The maximum shift of a host atom, gap between filled and empty levels and defect formation energy of point defects in crystals that contain magnesium from calculation

For 6 point defects in crystals that contain magnesium, the maximum shift of a host atom, gap between filled and empty levels and defect formation energy were computed at the PBEsol level with Quantum ESPRESSO 7.5. The values are given in the table.

| crystal | crystal structure | defect | max. shift of a host atom (Å) | gap between filled and empty levels (eV) | defect formation energy (eV) |
|---|---|---|---|---|---|
| CaMgO2 | R-3m | O vacancy, cell of 27 atoms | 0.036 | 1.4 | 6.77 |
| Mg3ZnO4 | Pm-3m | O vacancy (next to 4 Mg and 2 Zn), cell of 31 atoms | 0.233 | 2.0 | 5.61 |
| Mg2ZnO3 | P-3m1 | H interstitial, +3% biaxial strain in the (0001) plane, cell of 25 atoms | 0.299 | 0.0 | 2.55 |
| MgZn2O3 | P3m1 | O vacancy (site 1 of 6), cell of 35 atoms | 0.305 | 0.7 | 5.36 |
| MgZn2CdO4 | P3m1 | O vacancy (next to 4 Zn), cell of 31 atoms | 0.312 | 0.5 | 3.98 |
| MgIn2S4 | spinel | In vacancy, cell of 27 atoms | 0.898 | 0.0 | 4.42 |

The gap between filled and empty levels tended to rise with the defect formation energy. One deviation concerned the O vacancy in CaMgO2 and the O vacancy in Mg3ZnO4. Although the O vacancy in CaMgO2 had the higher defect formation energy, with 6.77 eV against 5.61 eV, its gap between filled and empty levels (1.4 eV) was smaller than that of the O vacancy in Mg3ZnO4 (2.0 eV). The defects considered carried no charge, and their energies were given relative to the pure elements with which atoms were exchanged.